The formation energy, lattice parameter a and density of 8 crystals with the cubic perovskite structure were computed at the PET-OMat-S+D3(BJ) level with UPET 0.3.1. The table below collects the results.

| crystal | formation energy (eV/atom) | a (Å) | density (g/cm³) |
|---|---|---|---|
| CaLiH3 | -0.5900 | 3.5466 | 1.9 |
| LiSrH3 | -0.6197 | 3.7323 | 3.1 |
| KSnI3 | -1.1013 | 6.1595 | 3.8 |
| BaLiH3 | -0.6042 | 3.9504 | 4.0 |
| CsPbCl3 | -1.7834 | 5.6669 | 4.1 |
| CsSnI3 | -1.2281 | 6.2006 | 4.4 |
| CsPbBr3 | -1.5404 | 5.9273 | 4.6 |
| CsHgBr3 | -1.2557 | 5.6032 | 5.4 |

Of all entries, the density of CsHgBr3 was highest (5.4 g/cm³), and that of CaLiH3 was lowest (1.9 g/cm³). A higher density generally went together with a lower formation energy. Against this tendency, the formation energy of CsHgBr3 (-1.2557 eV/atom) was higher than that of CsPbCl3 (-1.7834 eV/atom), even though its density was higher (5.4 g/cm³ against 4.1 g/cm³).